Data set of substitution energy, distance to the site's neighbours and change in volume per atom for cobalt-doped crystals

Here you will find calculated values of the substitution energy, distance to the site's neighbours and change in volume per atom for 13 cobalt-doped crystals. The calculations were done with MACE-MPA-0 in MACE 0.3.16.

| crystal | crystal structure | defect | substitution energy (eV) | mean distance to neighbours (Å) | change in volume (%) |
|---|---|---|---|---|---|
| Al3CuPt | P3m1 | Co-doped, cell of 30 atoms | -0.92 | 2.609 | -0.6 |
| PdPtSi | I-4m2 | Co-doped, cell of 24 atoms | 1.11 | 2.394 | -1.3 |
| LaNi2As2 | P4/nmm | Co-doped, cell of 30 atoms | 0.35 | 2.443 | -0.1 |
| Ni4Pd3SiGe4 | I4mm | Co-doped, cell of 24 atoms | 0.97 | 2.635 | -2.0 |
| ThRu2 | I4_1/amd | Co-doped, +1% biaxial strain in the (001) plane, cell of 24 atoms | 0.01 | 2.631 | -0.8 |
| Ni3Si | Cu3Au type | Co-doped, cell of 32 atoms | 0.29 | 2.472 | 0.0 |
| Ta2Ni | I4/mcm | Co-doped, cell of 24 atoms | -0.13 | 2.588 | -0.1 |
| Ca2Si | Pnma | Co-doped, cell of 24 atoms | 1.59 | 2.528 | -3.4 |
| NbN | WC type | Co-doped, cell of 36 atoms | 3.09 | 2.290 | -0.6 |
| Cu | fcc | Co-doped, cell of 27 atoms | 0.69 | 2.563 | -0.4 |
| Al2CuPt2 | P3m1 | Co-doped, cell of 30 atoms | 1.22 | 2.576 | -1.4 |
| SiC | P3m1 | Co-doped, cell of 40 atoms | 3.04 | 1.909 | -0.1 |
| Pd2Pt | P-3m1 | Co-doped, cell of 27 atoms | 0.00 | 2.755 | -1.0 |

The substitution energy ranges from -0.92 eV for Co-doped Al3CuPt to 3.09 eV for Co-doped NbN. As a general tendency, the substitution energy is lower where the distance to the site's neighbours is larger. Co-doped Al2CuPt2 and Co-doped LaNi2As2 go against this tendency. The distance to the site's neighbours of Co-doped Al2CuPt2 (2.576 Å) is larger than that of Co-doped LaNi2As2 (2.443 Å), yet its substitution energy (1.22 eV) is higher than the substitution energy of Co-doped LaNi2As2 (0.35 eV). Another case is Co-doped Ni4Pd3SiGe4, whose distance to the site's neighbours of 2.635 Å is larger than the 2.472 Å of Co-doped Ni3Si, while its substitution energy, 0.97 eV, is higher than the 0.29 eV of Co-doped Ni3Si. Co-doped Al3CuPt and Co-doped Al2CuPt2 are a useful pair to compare. Their distance to the site's neighbours is nearly equal, 2.609 Å and 2.576 Å, while the substitution energy differs clearly, -0.92 eV and 1.22 eV.

For all defects, the charge is zero and the energy is based on exchanging atoms with the pure elements.